This table holds calculated mean nearest-neighbour distance and work function for 12 films with (010) faces that contain phosphorus. The method was PBEsol, and the program was VASP.

<table>
<tr><th>crystal</th><th>crystal structure</th><th>film</th><th>mean nearest-neighbour distance (Å)</th><th>work function (eV)</th></tr>
<tr><td>AlB3As2P2(010)</td><td>Cm</td><td>5.1 Å</td><td>2.02</td><td>5.26</td></tr>
<tr><td>NiP(010)</td><td>Pbca</td><td>6.9 Å</td><td>2.19</td><td>5.22</td></tr>
<tr><td>MoP2(010)</td><td>Cmc2_1</td><td>16.7 Å</td><td>2.26</td><td>4.84</td></tr>
<tr><td>WP2(010)</td><td>Cmc2_1</td><td>22.3 Å</td><td>2.27</td><td>4.95</td></tr>
<tr><td>Al6SbAsP4(010)</td><td>Cm</td><td>6.0 Å</td><td>2.38</td><td>5.07</td></tr>
<tr><td>RuWP2(010)</td><td>Pmn2_1</td><td>11.6 Å</td><td>2.40</td><td>4.85</td></tr>
<tr><td>TiMoP2(010)</td><td>Imm2</td><td>9.8 Å</td><td>2.41</td><td>4.66</td></tr>
<tr><td>ZrRuP(010)</td><td>Pnma</td><td>3.9 Å</td><td>2.42</td><td>4.09</td></tr>
<tr><td>Ga3SbAsP(010)</td><td>Imm2</td><td>6.1 Å</td><td>2.44</td><td>4.79</td></tr>
<tr><td>TaNbP2(010)</td><td>Cm</td><td>5.0 Å</td><td>2.44</td><td>4.64</td></tr>
<tr><td>Ga3In2As3P2(010)</td><td>Imm2</td><td>6.1 Å</td><td>2.46</td><td>4.90</td></tr>
<tr><td>Nb2AsP(010)</td><td>Imm2</td><td>5.1 Å</td><td>2.50</td><td>4.45</td></tr>
</table>

Work function ranges from 4.09 eV for ZrRuP(010) to 5.26 eV for AlB3As2P2(010). Where the mean nearest-neighbour distance is larger, the work function is mostly smaller. Ga3In2As3P2(010) and TiMoP2(010) go against this tendency. The mean nearest-neighbour distance of Ga3In2As3P2(010) is 2.46 Å and that of TiMoP2(010) is 2.41 Å, but the work function of Ga3In2As3P2(010), 4.90 eV, is larger than that of TiMoP2(010), 4.66 eV.